**Crystals that contain cadmium compared by mean nearest-neighbour distance and band gap**

Using VASP with MS-B86bl, we calculated the mean nearest-neighbour distance and band gap of 16 crystals that contain cadmium. Here are the numbers. The mean atomic mass in the table comes straight from the formula, not from the calculations.

| crystal | mean nearest-neighbour distance (Å) | mean atomic mass (u) | band gap (eV) |
|---|---|---|---|
| CdTe (R3m) | 2.8473 | 120.00 | 0.9 |
| CdS (wurtzite) | 2.5666 | 72.23 | 1.5 |
| CsCdF3 (cubic perovskite) | 2.4818 | 60.46 | 3.6 |
| CdTe (zinc blende) | 2.8482 | 120.00 | 0.9 |
| Cd3Te2Se (Imm2) | 2.7377 | 111.90 | 0.7 |
| NaCdF3 (cubic perovskite) | 2.4072 | 38.48 | 3.1 |
| CdCN2 (R-3m) | 1.5295 | 38.11 | 2.5 |
| CdS (R3m) | 2.5662 | 72.23 | 1.5 |
| CdTe (rock salt) | 3.0368 | 120.00 | 0.0 |
| CdSe (R3m) | 2.6753 | 95.69 | 0.9 |
| KCdF3 (cubic perovskite) | 2.4308 | 41.70 | 3.5 |
| CdSe (rock salt) | 2.8574 | 95.69 | 0.0 |
| Zn2CdC3N6 (C2/m) | 1.4933 | 30.27 | 2.4 |
| CdBr2 (fluorite) | 3.0455 | 90.74 | 0.7 |
| RbCdF3 (cubic perovskite) | 2.4494 | 50.97 | 3.6 |
| MgCd2O3 (P3m1) | 2.1042 | 49.52 | 0.5 |

For the mean nearest-neighbour distance, the range runs from 1.4933 Å for Zn2CdC3N6 up to 3.0455 Å for CdBr2. On the whole, the mean nearest-neighbour distance goes up with the mean atomic mass: where the mean atomic mass is higher, the mean nearest-neighbour distance is mostly larger too. For CdTe (R3m) against CdBr2 it works the other way: the higher mean atomic mass belongs to CdTe (R3m) (120.00 u against 90.74 u), but the mean nearest-neighbour distance of CdTe (R3m) is smaller (2.8473 Å against 3.0455 Å).